This table collects 8 crystals of space group P-6m2. Their transverse speed of sound and volume per atom were calculated with GPAW 26.7.0 at the PBEsol level. The mean atomic mass column needs no calculation of its own, since the formula fixes it.

```
crystal,transverse speed of sound (km/s),mean atomic mass (u),volume per atom (Å³)
NiPtRu2,2.72,114.0,13.2
NiIrRu2,3.20,113.3,12.9
Al2CuIr,2.82,77.4,13.8
W2MoC3,4.55,83.3,10.2
SrScGeH,2.70,51.6,20.2
Ag3Pd,1.98,107.5,16.1
Y4AsPSe3,1.76,77.6,26.4
BaScGeH,2.42,64.0,22.0
```

At the upper end of the transverse speed of sound range is W2MoC3, with 4.55 km/s. At the lower end is Y4AsPSe3, with 1.76 km/s. The volume per atom mostly runs against the transverse speed of sound: when the transverse speed of sound is higher, the volume per atom is usually smaller. One exception is Al2CuIr. Its transverse speed of sound is higher than that of NiPtRu2 (2.82 km/s against 2.72 km/s), yet its volume per atom is larger (13.8 Å³ against 13.2 Å³).